### Crystals of space group P6_3/mmc that contain silicon: calculated maximum atomic spin moments

I ran PBEsol calculations in GPAW for 8 crystals of space group P6_3/mmc that contain silicon and collected their maximum atomic spin moments in the table below. The column with the mean atomic mass comes from the formula alone.

| crystal | mean atomic mass (u) | max. spin moment of an atom (μB) |
|---|---|---|
| Mn3W2Si | 93.43 | 1.22 |
| VPtSi | 91.37 | 0.37 |
| Fe3Si | 48.91 | 1.55 |
| MnCoSi | 47.32 | 2.07 |
| Fe2Si | 46.59 | 2.04 |
| CrCoSi | 46.34 | 1.26 |
| MnFeSi | 46.29 | 2.01 |
| MnSi | 41.51 | 2.10 |

No crystal in the table exceeds MnSi in maximum atomic spin moment (2.10 μB), and none falls below VPtSi (0.37 μB). Maximum atomic spin moment and mean atomic mass broadly move in opposite directions. Most crystals with a larger maximum atomic spin moment have a lower mean atomic mass.

I find that MnCoSi and CrCoSi break the tendency. MnCoSi has the larger maximum atomic spin moment (2.07 μB to 1.26 μB), while its mean atomic mass, 47.32 u, is higher than that of CrCoSi, 46.34 u. I split the table into the 4 crystals that contain manganese and the remainder. The mean maximum atomic spin moment is 1.85 μB in the first group and 1.30 μB in the second.